Computed mean nearest-neighbour distance, density and effective electron mass for crystals of three elements

Calculations with PBEsol in VASP 6.6.1 supply the mean nearest-neighbour distance, density and effective electron mass of 15 crystals of three elements, which the following table sets side by side. We take the mean atomic mass straight from each formula rather than from the calculations.

```
crystal,structure,mean nearest-neighbour distance (Å),density (g/cm³),electron mass (mₑ),mean atomic mass (u)
Sr3PbF8,C2/m,2.50,5.30,0.8,51.8
NaNbO3,R3m,2.02,4.41,0.7,32.8
CdPbF4,P4/mmm,2.40,7.34,0.5,65.9
Ba4Cl5F3,P-43m,2.96,3.95,0.5,65.3
K2MgH4,I4/mmm,2.22,1.66,0.4,15.2
Sc5AlN6,P31m,2.05,3.67,0.4,28.0
Sc5In2N7,I-4m2,2.10,4.49,0.4,39.5
ZnSiO3,R3c,1.82,5.57,0.3,28.3
Cs4I3Cl,Im-3m,3.84,4.52,0.3,118.5
ZnAg6Cl8,Fm-3m,2.60,5.21,0.3,66.4
LiAlS2,P3m1,2.23,2.09,0.3,24.5
SrPb3S4,Pm-3m,2.96,6.71,0.1,104.7
Zn6Se5S,Cm,2.40,5.18,0.1,68.3
GaAlAs2,I-42d,2.46,4.48,0.1,61.6
Ga3As2P,Cc,2.39,4.96,0.1,65.0
```

No crystal here has a mean nearest-neighbour distance above that of Cs4I3Cl, 3.84 Å, and none falls below that of ZnSiO3, 1.82 Å. Crystals with a larger mean nearest-neighbour distance mostly have a higher mean atomic mass as well. Compare Ba4Cl5F3 with Zn6Se5S. The mean nearest-neighbour distance is larger for Ba4Cl5F3, 2.96 Å against 2.40 Å, and still the mean atomic mass of Ba4Cl5F3 is lower: 65.3 u against 68.3 u.